Minimum direct gap and effective hole mass for sheets that contain selenium

Below are 17 sheets that contain selenium with their minimum direct gap and effective hole mass. All values are calculated: r2SCAN, run in VASP. The geometries come from an earlier r2SCAN+D3(BJ) relaxation.

| crystal | form | minimum direct gap (eV) | hole mass (mₑ) |
|---|---|---|---|
| GaSe | single layer | 2.58 | 0.9 |
| Ga2SeS | 2 layers | 2.27 | 3.5 |
| InSe | 2 layers | 2.05 | 2.6 |
| Hf3SeS5 | 3 layers | 1.89 | 0.3 |
| W2Se3S | single layer | 1.74 | 0.4 |
| MoSe2 | 2 layers | 1.54 | 1.3 |
| ZrSeS | 2 layers | 1.53 | 0.2 |
| Sn2SeS3 | single layer | 1.52 | 0.5 |
| GaInTeSe | 2 layers | 1.47 | 2.6 |
| Mo2TeSe2S | single layer | 1.46 | 0.6 |
| WMoTeSe3 | 2 layers | 1.36 | 1.1 |
| ZrHf2Se2S4 | 2 layers | 1.25 | 0.2 |
| Sn3Se4S2 | 2 layers | 1.16 | 0.4 |
| ZrHfSe2S2 | 2 layers | 0.99 | 0.2 |
| MoTeSe | 2 layers | 0.79 | 1.6 |
| Bi2Te2Se | 3 layers | 0.71 | 1.2 |
| BiSbTe2Se | 3 layers | 0.55 | 1.2 |

The minimum direct gap hardly differs between GaInTeSe (1.47 eV) and Mo2TeSe2S (1.46 eV). The effective hole mass does: 2.6 mₑ against 0.6 mₑ. In this table the effective hole mass does not follow the minimum direct gap in any clear way. The 3 crystals that contain gallium have a mean effective hole mass of 2.3 mₑ. The others average 0.8 mₑ.